The values below are calculated, not measured. They give the maximum atomic spin moment, distance to the site's neighbours, maximum gap near the Fermi level and change in volume per atom of 6 iron-doped crystals, from r2SCAN runs in the unnamed code.

| crystal | crystal structure | defect | max. spin moment of an atom (μB) | mean distance to neighbours (Å) | max. gap near the Fermi level (eV) | change in volume (%) |
|---|---|---|---|---|---|---|
| NiMoO4 | P2/c | Fe-doped, cell of 24 atoms | 3.71 | 2.0447 | 1.084 | 0.671 |
| LiNbO3 | R3c | Fe-doped, cell of 40 atoms | 3.54 | 2.1071 | 1.453 | 0.586 |
| Ga2O3 | C2/m | Fe-doped, cell of 40 atoms | 4.05 | 2.0349 | 2.107 | 0.462 |
| GaAlN2 | P3m1 | Fe-doped, cell of 32 atoms | 3.60 | 1.9560 | 1.559 | 0.244 |
| WO3 | P4/ncc | Fe-doped, cell of 32 atoms | 1.95 | 1.8093 | 0.414 | -1.929 |
| SrSnO3 | Imma | Fe-doped, cell of 30 atoms | 3.43 | 1.9648 | 0.735 | -2.106 |

The maximum atomic spin moment and the maximum gap near the Fermi level tend to rise together. A larger maximum atomic spin moment usually comes with a larger maximum gap near the Fermi level. Compare Fe-doped NiMoO4 and Fe-doped LiNbO3: maximum atomic spin moment 3.71 μB and 3.54 μB, maximum gap near the Fermi level 1.084 eV and 1.453 eV. Here the crystal with the larger maximum atomic spin moment has the smaller maximum gap near the Fermi level, against the trend.